## The ionisation energy, electron affinity, minimum direct gap and surface energy of films that contain magnesium

The table below lists the ionisation energy, electron affinity, minimum direct gap and surface energy of 11 films that contain magnesium. I calculated all values with r2SCAN+D3(BJ) in the unnamed code.

```
crystal         crystal structure    film  ionisation energy (eV)  electron affinity (eV)  minimum direct gap (eV)  surface energy (J/m²)
MgTiO3(11-20)                 R3c   7.6 Å                     7.3                    3.81                      3.5                   1.82
Mg2V2O7(110)                 C2/m  10.1 Å                     7.9                    4.61                      3.3                   0.81
MgZn2Te3(100)                Imm2  10.9 Å                     5.6                    3.21                      2.5                   0.45
MgHgTe2(110)                I-42d   9.1 Å                     5.6                    3.75                      1.9                   0.36
MgZnHgTe3(100)               Imm2  11.2 Å                     5.4                    3.85                      1.6                   0.38
Mg2SnS3(10-10)              P-3m1   9.8 Å                     4.3                    3.03                      1.3                   0.87
MgGeN2(11-20)                P3m1   8.1 Å                     5.0                    3.86                      1.2                   1.48
Mg3N2(11-20)                 R-3c  10.8 Å                     2.9                    2.06                      0.9                   1.98
MgZnO2(010)                  C2/m   4.5 Å                     4.5                    3.92                      0.7                   2.47
MgZn2N2(11-20)              P-3m1   8.3 Å                     4.8                    4.40                      0.4                   2.16
MgMoN2(11-20)            P6_3/mmc   7.2 Å                     3.7                    3.43                      0.2                   3.80
```

I see a general tendency for the minimum direct gap to be larger when the ionisation energy is higher. It is a tendency, not a law. The tendency does not hold for MgZn2N2(11-20) compared with Mg2SnS3(10-10). Although the ionisation energy of MgZn2N2(11-20) is higher (4.8 eV against 4.3 eV), its minimum direct gap, 0.4 eV, is smaller than the 1.3 eV of Mg2SnS3(10-10). The 3 crystals that contain oxygen average 6.6 eV in ionisation energy. The remaining ones average 4.7 eV.